Calculated band gap, ionisation energy and electron affinity of films that contain oxygen

The table gives band gap, ionisation energy and electron affinity for 10 films that contain oxygen, calculated with PBE+rVV10L in VASP. The structures had been relaxed beforehand with PBE.

```
crystal        crystal structure                    film  band gap (eV)  ionisation energy (eV)  electron affinity (eV)
SnO2(100)                   Pbcn                   9.6 Å            1.0                    7.92                    6.94
Ta2O5(010)                  Cmmm                   6.6 Å            1.9                    5.63                    3.71
TaNbO5(100)               Pmn2_1                   9.6 Å            2.1                    6.23                    4.16
HfO2(100)               P4_2/nmc                   7.2 Å            3.7                    5.88                    2.22
NaLaO2(110)             I4_1/amd                   6.8 Å            1.9                    3.72                    1.86
CaMgZnO3(001)                  –  9 Å, Ca at the surface            1.2                    2.97                    1.72
BaSrO2(110)               P4/mmm                   5.4 Å            1.5                    2.90                    1.38
HfSnO4(001)                 P2/c                  10.6 Å            2.1                    5.96                    3.84
CaLaAlO4(100)               I4mm                   9.3 Å            2.7                    4.49                    1.83
In2O3(0001)                 R-3c                   9.8 Å            1.3                    6.45                    5.16
```

The ionisation energy ranges from 2.90 eV for BaSrO2(110) to 7.92 eV for SnO2(100). As a rule, though with exceptions, a crystal with a higher ionisation energy here also has a larger electron affinity. HfO2(100) and Ta2O5(010) are an exception. The ionisation energy of HfO2(100), 5.88 eV, exceeds that of Ta2O5(010), 5.63 eV, yet the electron affinity of HfO2(100) is smaller: 2.22 eV against 3.71 eV.